Using VASP 6.6.1 at the LAK level, we have calculated the electron affinity, minimum direct gap and ionisation energy of 11 single layers. The results are collected in the table below. The crystal structures had previously been relaxed with PBE+D3(BJ).

| crystal | electron affinity (eV) | minimum direct gap (eV) | ionisation energy (eV) |
|---|---|---|---|
| Ge2CO2 | 5.63 | 2.399 | 8.0 |
| AgNO2 | 5.01 | 2.239 | 6.6 |
| ZrV2H2O6 | 4.82 | 3.372 | 8.1 |
| Sc2Te3 | 4.64 | 1.409 | 5.4 |
| BiSb3Te6 | 3.98 | 0.998 | 5.0 |
| Sb2Te3 | 3.86 | 0.966 | 4.8 |
| MoSe2 | 3.74 | 1.714 | 5.5 |
| CdCl2 | 3.59 | 4.911 | 8.5 |
| InTe | 3.57 | 2.272 | 5.7 |
| CdI2 | 3.56 | 3.264 | 6.6 |
| GaSe | 3.31 | 2.959 | 6.2 |

The electron affinity and the minimum direct gap do not appear to be related in any systematic way here. CdCl2 and InTe have nearly the same electron affinity (3.59 eV and 3.57 eV) but clearly different values of the minimum direct gap (4.911 eV and 2.272 eV).